Films with (100) faces, with calculated density of states near the Fermi level, work function and mean nearest-neighbour distance

This table gives the density of states near the Fermi level, work function and mean nearest-neighbour distance of 8 films with (100) faces. The values come from PBEsol calculations run in VASP.

```
crystal           crystal structure                    film  DOS within 0.2 eV of the Fermi level (states/eV per atom)  work function (eV)  mean nearest-neighbour distance (Å)
Ir5S2O8(100)                      –  11 Å, S at the surface                                                      0.611                 5.3                                1.993
CoNi2Si6(100)                I4/mmm                   7.6 Å                                                      0.256                 4.9                                2.303
Co2NiSi6(100)                  Immm                   3.8 Å                                                      0.534                 4.8                                2.279
W5Si5Ge3Sn2(100)                  –  8 Å, Sn at the surface                                                      0.532                 4.6                                2.592
Al5Cu(100)                     Cmmm                   3.9 Å                                                      0.581                 4.4                                2.594
YRh2Si2(100)                 I4/mmm                   6.0 Å                                                      0.579                 4.3                                2.479
NbMo(100)                      Cmmm                   4.8 Å                                                      1.405                 3.7                                2.648
BaNi2As2(100)                I4/mmm                  12.2 Å                                                      0.666                 3.7                                2.507
```

A larger work function tends to go with a smaller mean nearest-neighbour distance. The rule does not hold for every pair. W5Si5Ge3Sn2(100) and YRh2Si2(100) form an exception. The work function of W5Si5Ge3Sn2(100) is 4.6 eV, against 4.3 eV for YRh2Si2(100). The mean nearest-neighbour distance of W5Si5Ge3Sn2(100) is 2.592 Å, which is larger than the 2.479 Å of YRh2Si2(100).